Elastic constant C11, elastic constant C33, elastic constant C13 and bulk modulus across crystals of space group P4_2/mmc

For 8 crystals of space group P4_2/mmc we calculated the elastic constant C11, elastic constant C33, elastic constant C13 and bulk modulus with PBEsol in the unnamed code, and the table collects those values.

| crystal | C11 (GPa) | C33 (GPa) | C13 (GPa) | bulk modulus (GPa) |
|---|---|---|---|---|
| NiO | 302 | 462.76 | 178 | 211.2 |
| TaW3 | 561 | 519.29 | 160 | 288.4 |
| NbPtMo2 | 499 | 467.90 | 152 | 265.2 |
| TaPtMo2 | 519 | 485.40 | 150 | 271.6 |
| NiSe | 145 | 176.20 | 104 | 92.8 |
| PdSe | 113 | 192.53 | 102 | 89.9 |
| BaSrHfSnO6 | 293 | 319.00 | 83 | 163.6 |
| LiCuS | 128 | 121.98 | 56 | 76.5 |

There's a tendency here. Where the elastic constant C11 is higher, the bulk modulus is usually higher as well. Not every crystal fits, though. LiCuS has an elastic constant C11 of 128 GPa against 113 GPa for PdSe, but its bulk modulus, at 76.5 GPa, is lower than the 89.9 GPa of PdSe. For bulk modulus, the two ends are TaW3 at 288.4 GPa and LiCuS at 76.5 GPa.